The table below lists the maximum atomic spin moment and volume per atom of 10 crystals of space group R3m, calculated at the PBEsol level with the unnamed plane-wave code. The column of mean atomic masses is derived from the formulas and is not a result of the calculations.

```
crystal    max. spin moment of an atom (μB)  mean atomic mass (u)  volume per atom (Å³)
Ta3Nb3Fe7                               1.3                 93.27                13.504
Ni3Ag4Mo                                0.5                 87.94                14.188
CoCuAgSn                                1.4                 87.26                14.892
TiNbCo8W2                               0.5                 81.66                11.850
MnZn4Sn                                 3.6                 72.53                15.711
MnCu4Sn                                 4.0                 71.31                13.476
Co3Ni3Ru                                1.7                 64.85                10.935
SmYO2F2                                 4.9                 51.54                13.391
GdB3C3                                  6.8                 32.24                 9.744
Mn3PO7                                  3.1                 27.98                11.453
```

Across the table, the mean atomic mass generally follows the volume per atom: where the volume per atom is larger, the mean atomic mass is usually higher too. For MnZn4Sn and Ta3Nb3Fe7 the tendency does not hold. With 15.711 Å³, the volume per atom of MnZn4Sn is larger than the 13.504 Å³ of Ta3Nb3Fe7, yet its mean atomic mass, 72.53 u, is lower than 93.27 u. The volume per atom ranges from 9.744 Å³ for GdB3C3 to 15.711 Å³ for MnZn4Sn. A similar volume per atom, 13.504 Å³ for Ta3Nb3Fe7 and 13.391 Å³ for SmYO2F2, does not imply a similar mean atomic mass: the values are 93.27 u and 51.54 u.